This table gives the formation energy and lattice parameter a of 6 crystals of space group Fm-3m that contain sulfur, as obtained from PBEsol calculations carried out in Quantum ESPRESSO. The mean atomic mass is given for reference. It depends only on the formula and was not computed.

<table>
<tr><th>crystal</th><th>formation energy (eV/atom)</th><th>mean atomic mass (u)</th><th>a (Å)</th></tr>
<tr><td>YPb2PS6</td><td>-0.494</td><td>72.7</td><td>9.5343</td></tr>
<tr><td>Ba2NiMoS6</td><td>-1.028</td><td>62.2</td><td>9.3687</td></tr>
<tr><td>Sr2NiMoS6</td><td>-0.916</td><td>52.2</td><td>9.2631</td></tr>
<tr><td>LaNi2PbS6</td><td>-0.623</td><td>65.6</td><td>8.9849</td></tr>
<tr><td>CaLaNi2S6</td><td>-0.931</td><td>48.9</td><td>8.9515</td></tr>
<tr><td>Sr2MgSO6</td><td>-2.307</td><td>32.8</td><td>7.5107</td></tr>
</table>

Among the crystals in the table, YPb2PS6 has the largest lattice parameter a (9.5343 Å) and Sr2MgSO6 has the smallest lattice parameter a (7.5107 Å). In most cases, a larger lattice parameter a goes together with a higher mean atomic mass. Ba2NiMoS6 is an exception to this trend: its lattice parameter a is larger than that of LaNi2PbS6 (9.3687 Å against 8.9849 Å), yet its mean atomic mass is lower (62.2 u against 65.6 u). LaNi2PbS6 and CaLaNi2S6 have nearly the same lattice parameter a (8.9849 Å and 8.9515 Å), but their mean atomic mass differs clearly: 65.6 u for LaNi2PbS6 and 48.9 u for CaLaNi2S6.